For 13 films that contain copper, we worked out the work function, surface energy and density of states near the Fermi level. The method was PBE, and the program was Quantum ESPRESSO. The table shows the values.

| crystal | crystal structure | film | work function (eV) | surface energy (J/m²) | DOS within 0.2 eV of the Fermi level (states/eV per atom) |
|---|---|---|---|---|---|
| La2CuO4(100) | I4/mmm | 10.0 Å | 4.246 | 0.92 | 0.20 |
| AlCu(11-20) | WC type | 9.8 Å | 3.993 | 1.08 | 0.30 |
| Cu6Pt(100) | C2/m | 12.9 Å | 4.625 | 1.41 | 0.37 |
| Al4CuRu(100) | P4/nmm | 8.3 Å | 4.146 | 1.25 | 0.40 |
| CrCuF4(100) | Cmmm | 13.5 Å | 5.570 | 0.72 | 0.43 |
| Al2CoCu(110) | Cmme | 8.5 Å | 4.659 | 1.52 | 0.52 |
| TaCu(10-10) | R-3m | 6.5 Å | 4.382 | 1.90 | 0.72 |
| CoCu(100) | C2/m | 12.3 Å | 4.859 | 1.55 | 0.90 |
| NiCu2(100) | C2/m | 7.6 Å | 4.373 | 1.99 | 1.05 |
| LaCuAg(11-20) | P-6m2 | 4.6 Å | 3.700 | 0.95 | 1.08 |
| ZrTiCu2(110) | P4/mmm | 8.9 Å | 3.806 | 1.61 | 1.17 |
| Cu2Rh(001) | I4/mmm | 5.5 Å | 4.498 | 1.57 | 1.20 |
| Co2Cu(110) | I4/mmm | 3.6 Å | 4.737 | 2.08 | 1.35 |

There is a trend in the table. Crystals with a higher surface energy tend to have a higher density of states near the Fermi level. The trend does not hold for Al2CoCu(110) and LaCuAg(11-20). Al2CoCu(110) has a surface energy of 1.52 J/m² and LaCuAg(11-20) one of 0.95 J/m². Still, the density of states near the Fermi level of Al2CoCu(110) is lower: 0.52 states/eV per atom against 1.08 states/eV per atom.